Maximum zone-centre phonon frequency without LO shift and mean nearest-neighbour distance of crystals that contain carbon

I calculated the maximum zone-centre phonon frequency without LO shift and mean nearest-neighbour distance of 16 crystals that contain carbon with LDA in SIESTA, and the table below lists the results.

| crystal | max. phonon at Γ, no LO shift (cm⁻¹) | mean nearest-neighbour distance (Å) |
|---|---|---|
| Ca3SeC (Pm-3m) | 393 | 2.611 |
| Ge2Pb3C (I-4m2) | 403 | 2.546 |
| Ca3CS (Pm-3m) | 415 | 2.587 |
| YRh3C (Pm-3m) | 418 | 2.221 |
| ScIn3C3 (P-6m2) | 535 | 2.141 |
| Zr3C (P6_322) | 553 | 2.270 |
| TaNbC2 (Pmm2) | 592 | 2.237 |
| MoC (zinc blende) | 624 | 2.007 |
| ScGa3C3 (P-6m2) | 626 | 2.000 |
| Hf3AlC (Pm-3m) | 653 | 2.373 |
| Nb2AlC (P6_3/mmc) | 673 | 2.330 |
| Ta2C (CdI2 type) | 682 | 2.166 |
| ZrWC2 (R-3m) | 691 | 2.208 |
| InBC (P-6m2) | 1004 | 2.034 |
| MgSiSeC (R3m) | 1004 | 2.011 |
| Si2CN4 (P2_1/m) | 1232 | 1.573 |

Of all rows, Si2CN4 shows the highest maximum zone-centre phonon frequency without LO shift, at 1232 cm⁻¹. The lowest maximum zone-centre phonon frequency without LO shift belongs to Ca3SeC, at 393 cm⁻¹. On the whole the mean nearest-neighbour distance falls as the maximum zone-centre phonon frequency without LO shift rises, with some exceptions. I note Nb2AlC as an exception. Against ScIn3C3, it has the higher maximum zone-centre phonon frequency without LO shift (673 cm⁻¹ against 535 cm⁻¹), while its mean nearest-neighbour distance is larger (2.330 Å against 2.141 Å).